### Static permittivity and density for a set of crystals that contain magnesium

Calculations with PBE in VASP give the static permittivity and density for each of the 9 crystals that contain magnesium in the table.

```
crystal	structure	static relative permittivity	density (g/cm³)
Mg3ZnO4	Amm2	6.51	3.291
MgAl2O4	R3m	8.99	3.490
Mg4PdO6	R-3c	19.83	4.055
Mg3PbF8	Pm-3m	29.93	4.850
MgZn2O3	Imm2	8.49	4.566
MgZnIn4S8	F-43m	13.82	4.227
MgO	P4_2/mnm	5.74	2.634
Mg4SiGeO8	P3m1	8.64	3.495
Mg4SiSnO8	C2/m	9.73	4.039
```

The static permittivity mostly follows the density: crystals with a higher density generally show a higher static permittivity. Not every pair follows the tendency. MgZn2O3 has the higher density (4.566 g/cm³, compared with 4.039 g/cm³ for Mg4SiSnO8), yet its static permittivity is lower (8.49, compared with 9.73). The density of Mg4PdO6 (4.055 g/cm³) is close to that of Mg4SiSnO8 (4.039 g/cm³). Their static permittivity, however, differs clearly, at 19.83 against 9.73.